Notes on mean nearest-neighbour distance and in-plane Young's modulus in sheets that contain indium

Below are 13 sheets that contain indium with their mean nearest-neighbour distance and in-plane Young's modulus. All values were calculated in SevenNet at the SevenNet-0 level.

| crystal | mean nearest-neighbour distance (Å) | in-plane Young's modulus (N/m) |
|---|---|---|
| GaInO2 | 2.040 | 56 |
| Al5InTeSe3S2 | 2.434 | 51 |
| Al4In2TeSe3S2 | 2.451 | 47 |
| InS | 2.554 | 49 |
| GaInSe2 | 2.593 | 40 |
| In6TeSe3S2 | 2.651 | 35 |
| InBiS3 | 2.669 | 47 |
| InSe | 2.685 | 33 |
| InBiSe3 | 2.790 | 40 |
| InTe | 2.862 | 28 |
| InCl | 2.907 | 9 |
| InBiTe3 | 3.023 | 31 |
| InBr | 3.096 | 12 |

Of all entries, InBr shows the largest mean nearest-neighbour distance (3.096 Å) and GaInO2 the smallest (2.040 Å). The mean nearest-neighbour distance broadly runs against the in-plane Young's modulus: a higher in-plane Young's modulus usually comes with a smaller mean nearest-neighbour distance. Against the trend, InBiS3 has a mean nearest-neighbour distance of 2.669 Å, larger than the 2.593 Å of GaInSe2, even though its in-plane Young's modulus of 47 N/m is higher than the 40 N/m of GaInSe2.